This table contains calculated values of density, volume per atom and formation energy for 6 crystals of space group Amm2. All calculations were done in UPET using PET-OMat-S.

```json
[
  {"crystal": "Al4Sb3P", "density (g/cm³)": 3.78, "volume per atom (Å³)": 27.662, "formation energy (eV/atom)": -0.2140},
  {"crystal": "ZrPdSi4", "density (g/cm³)": 5.49, "volume per atom (Å³)": 15.639, "formation energy (eV/atom)": -0.2677},
  {"crystal": "Li2Ta2P3Cl3", "density (g/cm³)": 5.13, "volume per atom (Å³)": 18.614, "formation energy (eV/atom)": -0.6699},
  {"crystal": "Ti2Co3Ni", "density (g/cm³)": 7.53, "volume per atom (Å³)": 12.177, "formation energy (eV/atom)": -0.2840},
  {"crystal": "AlNi", "density (g/cm³)": 5.76, "volume per atom (Å³)": 12.355, "formation energy (eV/atom)": -0.4718},
  {"crystal": "Co2PdPt3Si3", "density (g/cm³)": 11.92, "volume per atom (Å³)": 13.830, "formation energy (eV/atom)": -0.4587}
]
```

- A higher density usually goes together with a smaller volume per atom in this table.
- The trend is broken by Co2PdPt3Si3 and Ti2Co3Ni. With 11.92 g/cm³, Co2PdPt3Si3 has a higher density than Ti2Co3Ni with 7.53 g/cm³, but the volume per atom of Co2PdPt3Si3 (13.830 Å³) is larger than that of Ti2Co3Ni (12.177 Å³).
- Co2PdPt3Si3 is the denser of the two even though its volume per atom is larger. The reason is that its atoms are heavier on average, 99 u against 55 u for Ti2Co3Ni.